Computed change in volume per atom, substitution energy and distance to the site's neighbours for a set of nitrogen-doped crystals that contain germanium

Calculated values of the change in volume per atom, substitution energy and distance to the site's neighbours are presented for 15 nitrogen-doped crystals that contain germanium. The calculations were carried out with UPET at the PET-OMat-S level.

| crystal | crystal structure | defect | change in volume (%) | substitution energy (eV) | mean distance to neighbours (Å) |
|---|---|---|---|---|---|
| Mg4GeSn | P4/mmm | N-doped, cell of 24 atoms | -1.3 | 1.258 | 2.9065 |
| Zr2Ge2PCl | P4mm | N-doped, cell of 24 atoms | -2.3 | 1.662 | 2.6123 |
| Ge | P6_3/mmc | N-doped, cell of 48 atoms | -2.3 | 1.863 | 2.1452 |
| Si5Ge | P2/m | N-doped, cell of 24 atoms | -4.8 | 0.860 | 2.1198 |
| Si2GeSnC2 | P3m1 | N-doped, cell of 24 atoms | -0.1 | -1.097 | 2.0948 |
| SiGe | Pnma | N-doped, cell of 32 atoms | -4.0 | 1.184 | 2.0697 |
| Si2GeC | P3m1 | N-doped, cell of 36 atoms | 0.6 | 0.106 | 2.0566 |
| Si5Ge2SnC4 | P3m1 | N-doped, cell of 36 atoms | 0.1 | 0.009 | 2.0303 |
| Si4GeSnC4 | P3m1 | N-doped, cell of 30 atoms | 0.0 | 0.259 | 1.9992 |
| Si4GeC3 | I-42m | N-doped, cell of 32 atoms | -0.3 | -0.439 | 1.9986 |
| Si4Ge3C | P-43m | N-doped, cell of 32 atoms | -4.9 | 0.178 | 1.9926 |
| GeSiC2 | P-4m2 | N-doped, cell of 32 atoms | -0.8 | -0.926 | 1.9406 |
| Si3GeC2 | Cmc2_1 | N-doped, cell of 24 atoms | 0.2 | 0.087 | 1.9395 |
| Si5GeC6 | P3m1 | N-doped, cell of 48 atoms | -0.5 | -1.020 | 1.9340 |
| Si4Ge2SnC3 | P3m1 | N-doped, cell of 30 atoms | 0.2 | -0.482 | 1.8405 |

A higher substitution energy is, for the most part, accompanied by a larger distance to the site's neighbours. Comparing N-doped Si4Ge3C with N-doped Si2GeSnC2 illustrates a departure from the trend. With a substitution energy of 0.178 eV against -1.097 eV, N-doped Si4Ge3C might be expected to follow the pattern, yet its distance to the site's neighbours of 1.9926 Å is smaller than the 2.0948 Å found for N-doped Si2GeSnC2.